This entry gives the calculated surface energy and density of states near the Fermi level for 12 films that contain boron, obtained with PBE in Quantum ESPRESSO 7.5.

| crystal | crystal structure | film | surface energy (J/m²) | DOS within 0.2 eV of the Fermi level (states/eV per atom) |
|---|---|---|---|---|
| YB12(001) | Fm-3m | 7.5 Å | 3.73 | 0.324 |
| Pd2BC2(110) | I4/mmm | 4.1 Å | 0.89 | 0.495 |
| YB4(100) | P4/mbm | 14.2 Å | 2.49 | 0.223 |
| Zr2BC(10-10) | R-3m | 4.8 Å | 2.49 | 0.699 |
| Co2MoB4(001) | Immm | 18.6 Å | 2.33 | 0.360 |
| Nb3B2(100) | P4/mbm | 9.3 Å | 3.12 | 0.547 |
| LaNi2B2C(100) | I4/mmm | 7.6 Å | 1.65 | 0.397 |
| ScBN2(001) | C2/m | 9.8 Å | 0.46 | 0.135 |
| MnCoB2(100) | Pmn2_1 | 9.1 Å | 2.96 | 0.518 |
| LaNiBN(001) | P4/nmm | 22.4 Å | 0.82 | 0.517 |
| LaB6(110) | Pm-3m | 14.7 Å | 2.79 | 0.216 |
| NiB(001) | Cmcm | 10.4 Å | 2.50 | 0.317 |

In these crystals, the density of states near the Fermi level does not follow the surface energy in any clear way. A similar surface energy does not mean a similar density of states near the Fermi level: Zr2BC(10-10) has 2.49 J/m² and 0.699 states/eV per atom, NiB(001) has 2.50 J/m² and 0.317 states/eV per atom. The table places Zr2BC(10-10) at the top in density of states near the Fermi level with 0.699 states/eV per atom and ScBN2(001) at the bottom with 0.135 states/eV per atom.